# Volume per atom and density across crystals that contain tellurium

Below are volume per atom and density of 9 crystals that contain tellurium. None of the values is measured. They were computed in GPAW 26.7.0 with PBEsol+D3. The mean atomic mass is not a calculated result. It follows from the formula.

<table>
<tr><th>crystal</th><th>structure</th><th>mean atomic mass (u)</th><th>volume per atom (Å³)</th><th>density (g/cm³)</th></tr>
<tr><td>TiTeSe</td><td>P3m1</td><td>84.81</td><td>22.3</td><td>6.3</td></tr>
<tr><td>SiTe2</td><td>CdI2 type</td><td>94.43</td><td>25.7</td><td>6.1</td></tr>
<tr><td>TiTe2</td><td>CdI2 type</td><td>101.02</td><td>24.4</td><td>6.9</td></tr>
<tr><td>PdTe</td><td>NiAs type</td><td>117.01</td><td>20.4</td><td>9.5</td></tr>
<tr><td>SnTe</td><td>rock salt</td><td>123.16</td><td>30.2</td><td>6.8</td></tr>
<tr><td>PtTeSe</td><td>P3m1</td><td>133.88</td><td>20.9</td><td>10.7</td></tr>
<tr><td>BiTeBr</td><td>P3m1</td><td>138.83</td><td>32.9</td><td>7.0</td></tr>
<tr><td>HgTe</td><td>Cmcm</td><td>164.09</td><td>26.0</td><td>10.5</td></tr>
<tr><td>PbTe</td><td>rock salt</td><td>167.40</td><td>32.5</td><td>8.6</td></tr>
</table>

For density, PtTeSe leads with 10.7 g/cm³. SiTe2 comes last with 6.1 g/cm³. Sorting by density roughly sorts by mean atomic mass too. The crystals with a higher density mostly show a higher mean atomic mass.

PtTeSe and PbTe form an exception. PtTeSe has a higher density (10.7 g/cm³ against 8.6 g/cm³). Its mean atomic mass is lower all the same (133.88 u against 167.40 u). PbTe has the heavier atoms. Yet PtTeSe is the denser crystal. The atoms of PbTe occupy 32.5 Å³ each, against 20.9 Å³. Density is mass over volume per atom. The extra volume outweighs the extra mass. One more case is PdTe against BiTeBr. For density, PdTe has 9.5 g/cm³ and BiTeBr has 7.0 g/cm³. For mean atomic mass, PdTe has 117.01 u and BiTeBr has 138.83 u. PdTe thus combines the higher density with the lower mean atomic mass. The atoms of BiTeBr are heavier on average. Still, BiTeBr is the less dense of the two. Its atoms take up more room: 32.9 Å³ per atom against 20.4 Å³ for PdTe. Density is mean atomic mass over volume per atom. The larger volume therefore explains the result.